In this table you will find 9 carbon vacancies in crystals that contain carbon. I computed their density of states near the Fermi level, outward shift of the neighbours and maximum shift of a host atom with PBEsol, running VASP 6.6.1.

| crystal | crystal structure | defect | DOS within 0.4 eV of the Fermi level (states/eV per atom) | mean outward shift of neighbours (Å) | max. shift of a host atom (Å) |
|---|---|---|---|---|---|
| TaSiC2 | P6_3mc | C vacancy (4-fold site), cell of 31 atoms | 0.3 | -0.02 | 0.45 |
| Ta2C | CdI2 type | C vacancy, −1.5% biaxial strain in the (0001) plane, cell of 26 atoms | 0.4 | 0.03 | 0.03 |
| TiTaAlC | P-3m1 | C vacancy (next to 6 Ti), cell of 31 atoms | 0.4 | 0.07 | 0.07 |
| HfNbC2 | R-3m | C vacancy, cell of 27 atoms | 0.3 | 0.08 | 0.11 |
| Nb2AsC | P6_3/mmc | C vacancy, cell of 31 atoms | 0.4 | 0.02 | 0.04 |
| Ta3Nb2C5 | C2/m | C vacancy (site 2 of 3), cell of 29 atoms | 0.4 | 0.08 | 0.09 |
| TiNbC2 | R-3m | C vacancy, cell of 27 atoms | 0.3 | 0.09 | 0.10 |
| TaC | rock salt | C vacancy, cell of 31 atoms | 0.3 | 0.04 | 0.04 |
| Si2GeSnC2 | P3m1 | C vacancy (next to 1 Si), cell of 23 atoms | 0.2 | -0.45 | 0.45 |

As a rough rule, the larger the maximum shift of a host atom, the lower the density of states near the Fermi level, with some exceptions. I would point to the C vacancy in Ta3Nb2C5 and the C vacancy in TaC as a case that goes against this. Although the C vacancy in Ta3Nb2C5 has the larger maximum shift of a host atom (0.09 Å, compared with 0.04 Å), its density of states near the Fermi level (0.4 states/eV per atom) is higher than that of the C vacancy in TaC (0.3 states/eV per atom).